The table lists formation energy and net spin moment per atom for 10 crystals that contain rhodium. All values were calculated with PBE in GPAW 26.7.0.

```
crystal	structure	formation energy (eV/atom)	net moment per atom (μB)
CuPd2Rh3	P-62m	0.110	0.320
CoRh	Imma	0.076	1.110
CoRh	C2/m	0.070	1.086
CoRh	P-3m1	0.050	0.000
Co2NiRh	P3m1	0.048	1.218
CoRh	WC type	0.048	1.247
MnRhBiAs	P3m1	-0.072	1.008
MnNiRhGe	F-43m	-0.261	1.045
MnRh2Ge	Heusler	-0.405	1.185
Al4CoCu2Rh	P4/mmm	-0.504	0.071
```

No crystal in the table exceeds CoRh (WC type) in net spin moment per atom, at 1.247 μB. None falls below CoRh (P-3m1), at 0.000 μB. Net spin moment per atom and formation energy show no clear relation in this table.